**Calculated density of states near the Fermi level and work function of films with (110) faces**

The table below lists the density of states near the Fermi level and work function of 13 films with (110) faces, calculated with PBEsol in GPAW.

| crystal | crystal structure | film | DOS within 0.2 eV of the Fermi level (states/eV per atom) | work function (eV) |
|---|---|---|---|---|
| CoWSi(110) | – | 8 Å, W at the surface | 0.91 | 5.154 |
| Al2CuIr(110) | P4/mmm | 6.3 Å | 0.42 | 4.828 |
| TiOs(110) | CsCl type | 8.7 Å | 0.70 | 4.779 |
| Nb2CrFe(110) | P4/mmm | 6.5 Å | 0.95 | 4.523 |
| AlPt5Si4(110) | – | 8 Å, Al at the surface | 0.38 | 4.475 |
| MgAu(110) | CsCl type | 11.5 Å | 0.35 | 4.177 |
| TiNi2W(110) | P4/mmm | 3.7 Å | 1.15 | 4.158 |
| MgGa5Pt6(110) | – | 10 Å, Mg at the surface | 0.36 | 3.752 |
| YVRu2(110) | P4/mmm | 8.7 Å | 0.94 | 3.697 |
| ZrTiSi4(110) | F222 | 4.2 Å | 0.44 | 3.658 |
| LaScAu2(110) | – | 10 Å, Sc at the surface | 0.92 | 3.498 |
| LuSe(110) | – | 10 Å, Lu at the surface | 0.74 | 3.405 |
| HfTa2C3(110) | – | 9 Å, Hf at the surface | 0.38 | 3.399 |

With 1.15 states/eV per atom, the density of states near the Fermi level of TiNi2W(110) is the highest in the table. That of MgAu(110), 0.35 states/eV per atom, is the lowest. The work function and the density of states near the Fermi level show no clear relation in this table. With a work function of 3.752 eV for MgGa5Pt6(110) and 3.697 eV for YVRu2(110), the two crystals are almost equal in this respect. Their density of states near the Fermi level, however, is 0.36 states/eV per atom and 0.94 states/eV per atom.